I ran MACE-MPA-0 calculations in MACE on 9 films with (11-20) faces, and the table below collects their surface energy and mean nearest-neighbour distance.

```
crystal         crystal structure    film  surface energy (J/m²)  mean nearest-neighbour distance (Å)
CsIBr2(11-20)                R-3m  12.8 Å                    0.1                               2.9959
Y2Se2S(11-20)               P-6m2   8.8 Å                    0.6                               2.6951
Ge2TeSe(11-20)                R3m   6.1 Å                    0.3                               2.5904
NiRu(11-20)                  R-3m   3.9 Å                    2.4                               2.4573
Ga2SbP(11-20)                P3m1   8.1 Å                    0.4                               2.4345
AlNiCu2(11-20)               P3m1   4.0 Å                    1.5                               2.4026
Ta2C(11-20)             CdI2 type   4.6 Å                    3.0                               2.1116
InAlN2(11-20)                 R3m  10.0 Å                    1.3                               1.9265
MoB2(11-20)                  R-3m   7.5 Å                    3.1                               1.9103
```

Crystals with a higher surface energy mostly have a smaller mean nearest-neighbour distance, though not in every case. I note an exception in NiRu(11-20) and InAlN2(11-20). The surface energy is 2.4 J/m² for NiRu(11-20) and 1.3 J/m² for InAlN2(11-20), and the mean nearest-neighbour distance is 2.4573 Å and 1.9265 Å, so the mean nearest-neighbour distance of NiRu(11-20) is larger. CsIBr2(11-20) has the largest mean nearest-neighbour distance here (2.9959 Å), while MoB2(11-20) has the smallest (1.9103 Å).